Table entries give the density, maximum zone-centre phonon frequency without LO shift and shear modulus for 14 crystals of space group Pmmm. These values come from EAM calculations carried out in LAMMPS 22 Jul 2025.

```
crystal	density (g/cm³)	max. phonon at Γ, no LO shift (cm⁻¹)	shear modulus (GPa)
Al8CoNi7	6.226	396	72.46
Fe2Co3Ni3	8.629	311	60.39
Fe3CoNi8	8.664	311	67.78
FeCoNi2	8.671	311	64.41
Fe2Co3Pd3	9.838	260	56.40
Fe3Ni8Au	9.980	298	57.48
FeCoPd2	10.268	252	59.02
TiTaMo2	10.552	286	85.22
AlCoNiPt	10.857	316	46.23
CoCuPdPt	13.592	253	57.24
FePd2Pt	13.912	235	64.44
FeCoPt2	16.318	240	61.52
TiTaW6	17.038	283	128.12
Ta3W5	18.367	211	116.63
```

Crystals with a higher maximum zone-centre phonon frequency without LO shift tend to have a lower density. AlCoNiPt and Fe2Co3Pd3 run against this tendency. AlCoNiPt has the higher maximum zone-centre phonon frequency without LO shift (316 cm⁻¹ against 260 cm⁻¹), yet its density is higher (10.857 g/cm³ against 9.838 g/cm³). The density ranges from 6.226 g/cm³ for Al8CoNi7 to 18.367 g/cm³ for Ta3W5.